The table lists the minimum direct gap and effective hole mass of 16 crystals of four elements, calculated with LDA in SIESTA. The structures come from a prior relaxation with r2SCAN. We obtain the mean atomic mass from the formula, not from the calculations.

| crystal | structure | minimum direct gap (eV) | mean atomic mass (u) | hole mass (mₑ) |
|---|---|---|---|---|
| HfGeN2O | Cc | 3.41 | 59.0 | 2.708 |
| TaNbAg2O6 | R-3 | 1.50 | 58.6 | 1.750 |
| ZrHfGe2O8 | P2 | 2.94 | 45.2 | 1.616 |
| ZrHfSi2O8 | P2 | 3.21 | 37.8 | 1.504 |
| Sr2ScNbO6 | P4/mmm | 0.86 | 40.9 | 1.492 |
| Y2Al3BN6 | Cm | 2.30 | 29.5 | 1.087 |
| ScAl3B4N8 | Pm | 2.31 | 17.6 | 0.939 |
| ZrHfN2O | Cm | 1.96 | 62.7 | 0.842 |
| Sc2AlBN4 | Pm | 1.97 | 23.0 | 0.650 |
| Sc2AlInN4 | C2/m | 1.74 | 36.0 | 0.636 |
| Sc3In4BN8 | P3m1 | 0.56 | 44.8 | 0.499 |
| Hf2InPt2Sb | I-42d | 0.89 | 164.0 | 0.489 |
| AlIn2BN4 | Pm | 1.10 | 40.4 | 0.392 |
| Al4CdAs4Te | R3m | 0.65 | 64.8 | 0.306 |
| AlGaInP3 | P6_3mc | 0.92 | 50.7 | 0.270 |
| AlIn5As2P4 | P3m1 | 0.35 | 72.9 | 0.112 |

The table shows a tendency for the minimum direct gap to increase with the effective hole mass. Compare TaNbAg2O6 with ScAl3B4N8: TaNbAg2O6 has the larger effective hole mass (1.750 mₑ versus 0.939 mₑ) but the smaller minimum direct gap (1.50 eV versus 2.31 eV). The tendency fails again for Sr2ScNbO6 against Sc2AlInN4. With 1.492 mₑ, Sr2ScNbO6 has a larger effective hole mass than Sc2AlInN4 with 0.636 mₑ, while its minimum direct gap, 0.86 eV, is smaller than the 1.74 eV of Sc2AlInN4. HfGeN2O has the largest effective hole mass in the table, 2.708 mₑ, and AlIn5As2P4 the smallest, 0.112 mₑ. Crystals that contain oxygen (6 of them) reach a mean effective hole mass of 1.652 mₑ, against 0.538 mₑ for the rest. The effective hole mass barely separates ZrHfSi2O8 (1.504 mₑ) from Sr2ScNbO6 (1.492 mₑ), while the minimum direct gap does: 3.21 eV against 0.86 eV.